Calculated maximum zone-centre phonon frequency without LO shift, formation energy and mean nearest-neighbour distance of crystals that contain silver

Below are 10 crystals that contain silver. Their maximum zone-centre phonon frequency without LO shift, formation energy and mean nearest-neighbour distance come from calculations with SevenNet-0 in SevenNet. Unlike the other columns, the mean atomic mass is not calculated. It is taken from the formula.

| crystal | max. phonon at Γ, no LO shift (cm⁻¹) | formation energy (eV/atom) | mean nearest-neighbour distance (Å) | mean atomic mass (u) |
|---|---|---|---|---|
| Ag2SnF6 (P-31m) | 492 | -1.839 | 2.125 | 49.83 |
| LuAgSO (I-4m2) | 377 | -1.526 | 2.454 | 82.72 |
| Cu2AgF4 (Cmmm) | 490 | -1.160 | 2.043 | 44.42 |
| Zn2InAgSe4 (I-42m) | 196 | -0.561 | 2.544 | 83.67 |
| InAg3 (Cu3Au type) | 128 | -0.050 | 2.997 | 109.61 |
| NiCu4AgSn2 (Pm) | 211 | -0.007 | 2.637 | 82.27 |
| InNi2AgBi (P3m1) | 169 | 0.017 | 2.647 | 109.81 |
| HfAgSn (half-Heusler) | 138 | 0.204 | 2.911 | 135.02 |
| AgAuO (half-Heusler) | 109 | 0.326 | 2.496 | 106.95 |
| AgSnN (P6_3mc) | 507 | 0.358 | 2.384 | 80.20 |

Crystals with a higher mean atomic mass mostly have a lower maximum zone-centre phonon frequency without LO shift. This is a trend, not a strict rule. InNi2AgBi and AgAuO go against this trend. The mean atomic mass of InNi2AgBi is higher (109.81 u against 106.95 u). But its maximum zone-centre phonon frequency without LO shift is higher (169 cm⁻¹ against 109 cm⁻¹). Taking only the 3 crystals that contain indium, the mean maximum zone-centre phonon frequency without LO shift is 164 cm⁻¹. Taking all the others, it is 332 cm⁻¹. In the table, the maximum zone-centre phonon frequency without LO shift ranges from 109 cm⁻¹ for AgAuO to 507 cm⁻¹ for AgSnN. So AgSnN has the highest maximum zone-centre phonon frequency without LO shift and AgAuO the lowest maximum zone-centre phonon frequency without LO shift. Compare LuAgSO and NiCu4AgSn2. Their mean atomic mass is nearly equal, at 82.72 u and 82.27 u. Their maximum zone-centre phonon frequency without LO shift differs clearly, at 377 cm⁻¹ and 211 cm⁻¹.